# Crystals that contain oxygen: band gap, density and volume per atom

For this report, 6 crystals that contain oxygen were studied. Their band gap, density and volume per atom, as calculated with r2SCAN in VASP, are shown in the table.

```
crystal       structure  band gap (eV)  density (g/cm³)  volume per atom (Å³)
TiWSi2O8           Pmm2            0.0              6.2                 9.326
HfAl2Cu2SnO8       Imm2            0.0              6.5                11.034
Ca2TiRuO6          I4/m            0.0              4.8                11.328
Ba2MgSO6          Fm-3m            2.1              6.0                11.914
CaVAsO6              Cm            2.6              3.4                14.281
Sr2PtTeO6          C2/m            2.4              6.1                16.105
```

On the whole, the volume per atom tends to be larger where the band gap is larger. CaVAsO6 and Sr2PtTeO6 go against this tendency. CaVAsO6 has the larger band gap of the two (2.6 eV against 2.4 eV), but its volume per atom (14.281 Å³) is smaller than that of Sr2PtTeO6 (16.105 Å³).